### Computed longitudinal speed of sound and Young's modulus for crystals of space group Fm-3m

For 13 crystals of space group Fm-3m, the longitudinal speed of sound and Young's modulus were calculated with PBEsol, using VASP, and are collected in the table.

```
crystal     longitudinal speed of sound (km/s)  Young's modulus (GPa)
LaScAl2O6                                8.544                 345.56
Ba2ZrTiO6                                7.082                 262.27
TiTaRh6                                  6.256                 404.11
SrHf2CdO6                                6.094                 230.02
K2CaMgF6                                 6.066                  83.66
Ba2CaWO6                                 5.638                 171.03
Ba2TaBiO6                                5.228                 155.58
Nb3W                                     4.959                 133.00
Ta3Fe                                    4.532                 205.54
Cd6Mo                                    4.005                 104.21
Rb2NaYCl6                                3.563                  27.46
CsRbCd2Br6                               3.176                  34.28
Cs2PdCl6                                 2.366                  16.85
```

At the top of the range in longitudinal speed of sound stands LaScAl2O6 with 8.544 km/s. At the bottom stands Cs2PdCl6 with 2.366 km/s. In general, the Young's modulus is higher where the longitudinal speed of sound is higher. One exception is given by K2CaMgF6 and Ta3Fe, with values of longitudinal speed of sound of 6.066 km/s and 4.532 km/s and values of Young's modulus of 83.66 GPa and 205.54 GPa. Here the crystal with the higher longitudinal speed of sound, K2CaMgF6, has the lower Young's modulus. A mean longitudinal speed of sound of 6.517 km/s is found for the 5 crystals that contain oxygen. For the others, the mean is 4.365 km/s.